# Calculated maximum atomic spin moment and maximum gap near the Fermi level for point defects in crystals that contain hydrogen

The table lists maximum atomic spin moment and maximum gap near the Fermi level for 6 point defects in crystals that contain hydrogen. All values were calculated with r2SCAN+D3(BJ) in GPAW 26.7.0.

```
crystal	crystal structure	defect	max. spin moment of an atom (μB)	max. gap near the Fermi level (eV)
Mg2H2O3	P-3m1	P-doped, cell of 28 atoms	0.269	1.8
CaH2O2	P-3m1	P-doped, cell of 30 atoms	0.319	2.9
ZnCdH4O4	P2/m	H vacancy (site 2 of 2), cell of 29 atoms	0.308	2.3
Mg3H4O5	P-3m1	Bi-doped, cell of 48 atoms	0.250	1.8
CdH2O2	P-3m1	Cd vacancy, cell of 29 atoms	0.193	2.3
RbKH2	P4/mmm	25% O	0.373	4.0
```

Maximum gap near the Fermi level and maximum atomic spin moment tend to go together. Where the maximum gap near the Fermi level is larger, the maximum atomic spin moment is usually larger too. The Cd vacancy in CdH2O2 and P-doped Mg2H2O3 are one exception. The maximum gap near the Fermi level of the Cd vacancy in CdH2O2 is larger (2.3 eV against 1.8 eV). But its maximum atomic spin moment is smaller (0.193 μB against 0.269 μB). The maximum atomic spin moment ranges from 0.193 μB for the Cd vacancy in CdH2O2 to 0.373 μB for RbKH2 with 25% O.